### Computed gap between filled and empty levels and maximum atomic spin moment for point defects in crystals that contain bromine

For 9 point defects in crystals that contain bromine, the gap between filled and empty levels and maximum atomic spin moment were calculated with PBEsol using VASP and are given below. The structures used here were obtained from an earlier relaxation with PBE.

```
crystal  crystal structure                                                                     defect  gap between filled and empty levels (eV)  max. spin moment of an atom (μB)
CsK3Br4              Im-3m                                                                   6.25% Se                                      0.20                              0.48
NaBr             rock salt                                                 Te-doped, cell of 32 atoms                                      0.00                              0.40
K2PdBr4             P4/mmm                                                 Se-doped, cell of 28 atoms                                      0.08                              0.38
LiBr                I4/mmm          Te-doped, +2% biaxial strain in the (001) plane, cell of 32 atoms                                      0.00                              0.37
AuBr                  Fddd          Te-doped, +2% biaxial strain in the (110) plane, cell of 32 atoms                                      0.50                              0.37
CsBr                I4/mmm  H interstitial, −1.5% biaxial strain in the (001) plane, cell of 33 atoms                                      2.17                              0.33
CaPdBr6                R-3                                                 Ag-doped, cell of 32 atoms                                      0.00                              0.20
Na2BrCl               R-3m                                               Cl vacancy, cell of 27 atoms                                      0.08                              0.01
RbKIBr              P4/mmm                                                I vacancy, cell of 31 atoms                                      0.11                              0.01
```

Across these crystals, the maximum atomic spin moment does not follow the gap between filled and empty levels in any evident way.